Here are the calculated surface energy and work function for 15 films that contain nitrogen, obtained with PBEsol in Quantum ESPRESSO 7.5.

| crystal | crystal structure | film | surface energy (J/m²) | work function (eV) |
|---|---|---|---|---|
| WN2(11-20) | P6_3/mmc | 5.8 Å | 3.638 | 4.059 |
| Sc4AlN5(100) | C2/m | 18.0 Å | 3.625 | 3.225 |
| MgSiN2(10-10) | R-3m | 6.5 Å | 3.502 | 4.691 |
| Hf3CN2(10-10) | P6_322 | 9.4 Å | 3.331 | 3.823 |
| TaNbN2(100) | Imm2 | 5.9 Å | 3.274 | 4.256 |
| Hf2TiN3(001) | Immm | 4.7 Å | 3.207 | 3.686 |
| NbVN2(11-20) | P-6m2 | 4.3 Å | 3.195 | 3.836 |
| VW2CN2(010) | Amm2 | 8.5 Å | 3.031 | 4.571 |
| Ti5NbN6(100) | C2/m | 4.5 Å | 2.991 | 3.350 |
| NbVCN(11-20) | P3m1 | 7.2 Å | 2.918 | 3.996 |
| ZrHfN2(11-20) | P-6m2 | 6.3 Å | 2.783 | 3.878 |
| Ga2InN3(10-10) | P-3m1 | 8.0 Å | 2.175 | 4.631 |
| ZrN(001) | rock salt | 9.1 Å | 1.655 | 2.197 |
| GaN(001) | rock salt | 10.6 Å | 1.050 | 4.741 |
| YScN2(110) | P4/mmm | 14.1 Å | 1.026 | 3.255 |

The surface energy ranges from 1.026 J/m² for YScN2(110) to 3.638 J/m² for WN2(11-20). Sorting by work function does not sort the surface energy in any recognizable way.